# Calculated distance to the site's neighbours, substitution energy, change in volume per atom and density of states near the Fermi level of arsenic-doped crystals

The table gives calculated values for 14 arsenic-doped crystals. It shows the distance to the site's neighbours, substitution energy, change in volume per atom and density of states near the Fermi level. We used PBE in Quantum ESPRESSO 7.5 for all of them.

| crystal | crystal structure | defect | mean distance to neighbours (Å) | substitution energy (eV) | change in volume (%) | DOS within 0.4 eV of the Fermi level (states/eV per atom) |
|---|---|---|---|---|---|---|
| Si5C | P3m1 | As-doped, cell of 24 atoms | 2.3797 | 0.2 | 0.14 | 0.155 |
| Si6Ge5C | P3m1 | As-doped, cell of 36 atoms | 2.4252 | 0.3 | 0.05 | 0.112 |
| Ge3C | P-3m1 | As-doped, cell of 32 atoms | 2.4395 | 0.4 | 0.63 | 0.184 |
| PdSe2 | Pa-3 | As-doped, cell of 24 atoms | 2.5431 | -0.3 | -0.51 | 0.551 |
| CaPd2Ge2 | I4/mmm | As-doped, cell of 25 atoms | 2.5565 | -0.1 | 0.02 | 0.523 |
| Ba3Al3SiGe2 | R32 | As-doped, cell of 36 atoms | 2.5629 | -0.6 | -0.04 | 0.523 |
| PdPtSi2 | P4mm | As-doped, cell of 32 atoms | 2.6238 | 1.1 | 1.27 | 0.265 |
| Mo4BP2C | P-3m1 | As-doped, cell of 32 atoms | 2.6482 | 0.6 | 0.84 | 0.653 |
| W2MoSi6 | Immm | As-doped, cell of 27 atoms | 2.6656 | 1.3 | 1.02 | 0.171 |
| W3MoSi8 | P2/m | As-doped, cell of 24 atoms | 2.6715 | 1.3 | 1.10 | 0.178 |
| Mo3Si | Pm-3n | As-doped, cell of 32 atoms | 2.7640 | 1.2 | 0.40 | 0.508 |
| AlMo6Si | Pm-3 | As-doped, cell of 32 atoms | 2.7799 | 0.9 | 0.37 | 0.490 |
| Ti3Sb | Pm-3n | As-doped, cell of 32 atoms | 2.8129 | -0.4 | -1.26 | 1.482 |
| GePb | zinc blende | As-doped, cell of 32 atoms | 2.8408 | -0.2 | 0.73 | 0.211 |

Taking only the 5 crystals that contain molybdenum, the mean substitution energy is 1.1 eV. Taking all the others, it is 0.0 eV. In most cases, a higher substitution energy goes with a larger change in volume per atom. There may be exceptions. An exception is As-doped Si6Ge5C. Its substitution energy is higher than that of As-doped GePb, at 0.3 eV against -0.2 eV. Its change in volume per atom is smaller, though, at 0.05 % against 0.73 %. One more exception is As-doped Mo3Si compared with As-doped Mo4BP2C. Its substitution energy is higher, 1.2 eV against 0.6 eV. Its change in volume per atom is smaller, 0.40 % against 0.84 %. The defects are neutral. Their energies are for atoms exchanged with the pure elements.